### Density of states near the Fermi level and Fermi velocity, crystals that contain ruthenium

For 7 crystals that contain ruthenium, density of states near the Fermi level and Fermi velocity as calculated with optB88-vdW using SIESTA. The structures used had been relaxed with PBEsol. The mean atomic mass is not a calculated result. It follows from the formula.

| crystal | structure | DOS within 0.2 eV of the Fermi level (states/eV per atom) | mean Fermi velocity (×10⁵ m/s) | mean atomic mass (u) |
|---|---|---|---|---|
| CoIr2Ru | Cm | 1.256 | 3.34 | 136 |
| Ga2IrRu | Heusler | 0.295 | 7.85 | 108 |
| CoRu2 | fluorite | 1.541 | 3.08 | 87 |
| MgZrInRu | P4mm | 0.523 | 4.14 | 83 |
| Co3Ru | R-3m | 1.380 | 3.04 | 69 |
| TiAlRu2 | Heusler | 0.867 | 3.44 | 69 |
| CoRuSi2 | P4/mmm | 0.423 | 4.21 | 54 |

CoRu2 has the highest density of states near the Fermi level (1.541 states/eV per atom), and Ga2IrRu has the lowest density of states near the Fermi level (0.295 states/eV per atom). Crystals with a higher density of states near the Fermi level mostly have a lower Fermi velocity. For CoRu2 the density of states near the Fermi level is higher than for Co3Ru (1.541 states/eV per atom, 1.380 states/eV per atom), but the Fermi velocity is higher (3.08 ×10⁵ m/s, 3.04 ×10⁵ m/s). For the 4 crystals that contain cobalt, the mean density of states near the Fermi level is 1.150 states/eV per atom, compared with 0.562 states/eV per atom for the rest.